## The minimum optical phonon frequency, maximum zone-centre phonon frequency without LO shift and formation energy of crystals that contain platinum from calculation

For 7 crystals that contain platinum, the minimum optical phonon frequency, maximum zone-centre phonon frequency without LO shift and formation energy were computed at the PBE level with SIESTA. The values are given in the table.

| crystal | structure | min. optical phonon at Γ (cm⁻¹) | max. phonon at Γ, no LO shift (cm⁻¹) | formation energy (eV/atom) |
|---|---|---|---|---|
| BaInPt | P-6m2 | 48 | 150.1 | −0.6659 |
| BaPtSb | P-6m2 | 60 | 166.0 | −0.9541 |
| Ga2PdPt | P4/mmm | 28 | 175.1 | −0.5158 |
| Pt2W | Immm | 103 | 181.2 | −0.3441 |
| PdPt4 | R-3m | 37 | 190.6 | −0.0148 |
| ZnAgPt2 | P4/mmm | 88 | 203.6 | −0.2941 |
| FeCoNiPt | Pmmm | 126 | 238.7 | −0.1591 |

Of the crystals listed, PdPt4 had the highest formation energy (−0.0148 eV/atom) and BaPtSb the lowest (−0.9541 eV/atom). A higher formation energy was, as a rule, accompanied by a higher maximum zone-centre phonon frequency without LO shift. The tendency did not hold for BaInPt compared with BaPtSb: with a higher formation energy (−0.6659 eV/atom against −0.9541 eV/atom), BaInPt had a lower maximum zone-centre phonon frequency without LO shift, 150.1 cm⁻¹ against 166.0 cm⁻¹.